The 13 crystals that contain gallium in the table below were treated with SevenNet-l3i5 in SevenNet, and their calculated formation energy, mean nearest-neighbour distance and density are listed.

```
crystal      structure  formation energy (eV/atom)  mean nearest-neighbour distance (Å)  density (g/cm³)
Ga7Pd3           Im-3m                     −0.4496                                2.612             7.63
Al2GaInSe6          R3                     −0.5741                                2.548             5.16
GaInCdSe4          I-4                     −0.6062                                2.518             5.09
AlGaAg2Se4        Aem2                     −0.4929                                2.454             5.04
Ga4AsP3          P-43m                     −0.4014                                2.396             4.33
Rb8NbGaO8         C2/m                     −1.4383                                2.291             3.85
AlGaAg2O4         C2/m                     −1.5010                                2.084             6.92
LaScGa2O6        I-42m                     −2.5312                                2.043             6.17
EuGaO3            C2/m                     −2.2742                                1.997             6.19
ScZnGaO4           R3m                     −2.3263                                1.987             4.96
Sc2AlGaO6           R3                     −2.9320                                1.973             4.40
Sc4Al3GaO12         R3                     −3.0487                                1.971             4.13
MgGa2O4         I4/mmm                     −1.3517                                1.826             4.91
```

Values of the formation energy range from −3.0487 eV/atom for Sc4Al3GaO12 to −0.4014 eV/atom for Ga4AsP3. In general, the mean nearest-neighbour distance tends to be larger where the formation energy is higher.

The comparison of MgGa2O4 with LaScGa2O6 runs counter to this trend. Although MgGa2O4 has the higher formation energy of the two (−1.3517 eV/atom against −2.5312 eV/atom), its mean nearest-neighbour distance is smaller (1.826 Å against 2.043 Å). The mean formation energy is −2.7096 eV/atom for the 4 crystals that contain scandium and −1.0099 eV/atom for those that do not.